Point defects in crystals that contain gallium and their change in volume per atom and distance to the site's neighbours

We used UPET 0.3.1 with PET-OMat-S to calculate the change in volume per atom and distance to the site's neighbours of 10 point defects in crystals that contain gallium. The table shows the values.

```
crystal	crystal structure	defect	change in volume (%)	mean distance to neighbours (Å)
ThGaIr	P-62m	Ru-doped, cell of 27 atoms	-0.27	2.928
Al5GaAs6	Cm	10% Pb	3.13	2.765
Ga3SbAs2	P3m1	Ge-doped, cell of 24 atoms	-2.23	2.449
AlGa5SbAs5	P3m1	20% Ge	0.32	2.542
Ga3AsPN	Cm	16.7% S	-0.41	2.464
Al2Ga3Sb4As	Imm2	25% Se	-2.68	2.570
GaP	zinc blende	As-doped, cell of 32 atoms	0.81	2.459
AlGa5N6	R3	20% Fe	0.58	1.996
Ga2AsP	P-4m2	12.5% Se	0.58	2.571
Al2GaIn3N6	P3m1	Sc-doped, cell of 36 atoms	-0.61	2.079
```

No clear relation between the change in volume per atom and the distance to the site's neighbours is apparent in these data. For the 3 crystals that contain antimony, the mean change in volume per atom is -1.53 %, against 0.54 % for the rest. The change in volume per atom is largest for Al5GaAs6 with 10% Pb and smallest for Al2Ga3Sb4As with 25% Se.